Calculated distance to the site's neighbours and maximum atomic spin moment of point defects in crystals that contain zinc

This section records the distance to the site's neighbours and maximum atomic spin moment calculated for 9 point defects in crystals that contain zinc. All values came from PBE calculations carried out in Quantum ESPRESSO 7.5.

| crystal | crystal structure | defect | mean distance to neighbours (Å) | max. spin moment of an atom (μB) |
|---|---|---|---|---|
| ZnWO4 | P2/c | Nb-doped, cell of 24 atoms | 2.03 | 0.1 |
| TiZnO3 | R-3 | Bi-doped, cell of 40 atoms | 2.25 | 0.1 |
| Zn4SO3 | P-43m | N-doped, cell of 32 atoms | 1.98 | 0.3 |
| MgZnO2 | P-6m2 | N-doped, cell of 32 atoms | 2.07 | 0.4 |
| MgZnGeO4 | C2/m | 12.5% N | 1.79 | 0.4 |
| Zn3CdO4 | P3m1 | Cu-doped, cell of 32 atoms | 2.02 | 0.6 |
| ZnFe2Co | P4/mmm | 25% Cr | 2.57 | 2.6 |
| MnZn5O6 | P3m1 | 20% Ga | 1.99 | 3.9 |
| MnZnSe2 | R3m | 12.5% Cr | 2.51 | 4.2 |

The largest distance to the site's neighbours in the table was that of ZnFe2Co with 25% Cr (2.57 Å), and the smallest was that of MgZnGeO4 with 12.5% N (1.79 Å). Across these crystals, the distance to the site's neighbours varied without any evident pattern with respect to the maximum atomic spin moment.